Calculated formation energy, density and lattice parameter a of crystals of space group P-62m

Below are 6 crystals of space group P-62m. Their formation energy, density and lattice parameter a were computed at the WC level with SIESTA 5.4.2. The mean atomic mass is not a calculated result. It follows directly from the chemical formula.

| crystal | formation energy (eV/atom) | density (g/cm³) | mean atomic mass (u) | a (Å) |
|---|---|---|---|---|
| YAlPt | −1.14 | 8.876 | 104 | 7.0607 |
| TaW2N3 | −0.84 | 15.787 | 98 | 4.9976 |
| Ca3Ag3Sb2As | −0.77 | 6.057 | 85 | 7.3656 |
| TaMo2N3 | −1.01 | 11.187 | 69 | 5.0016 |
| TaNb2N3 | −1.56 | 10.520 | 68 | 5.0948 |
| NaS | −0.94 | 2.031 | 28 | 7.6734 |

Here the relation is strict. Ranking by the lattice parameter a gives precisely the reversed ranking by the density. Look at the column for the lattice parameter a. Its largest entry, 7.6734 Å, is that of NaS. Its smallest entry, 4.9976 Å, is that of TaW2N3. Of the crystals in the table, 3 contain tantalum. Their average lattice parameter a is 5.0313 Å. For the remaining crystals the average is 7.3666 Å.